The table below collects the density and lattice parameter a of 6 crystals with the bcc structure, all of them calculated with r2SCAN+D3(BJ) in GPAW 26.7.0.

```
crystal,density (g/cm³),a (Å)
Ag,10.50,3.2457
Au,18.64,3.2742
As,6.81,3.3182
Li,0.57,3.4337
Mg,1.84,3.5276
Na,1.05,4.1693
```

- Comparing the lattice parameter a with the density, one finds that a larger lattice parameter a goes with a lower density in most of the table.
- Compare Au and Ag. Although the lattice parameter a of Au is larger (3.2742 Å against 3.2457 Å), its density (18.64 g/cm³) is higher than the 10.50 g/cm³ of Ag.
- Of the crystals listed, Na has the largest lattice parameter a, 4.1693 Å, and Ag the smallest, at 3.2457 Å.
- Although the lattice parameter a of Ag (3.2457 Å) is close to that of Au (3.2742 Å), the two are clearly apart in density, with 10.50 g/cm³ against 18.64 g/cm³.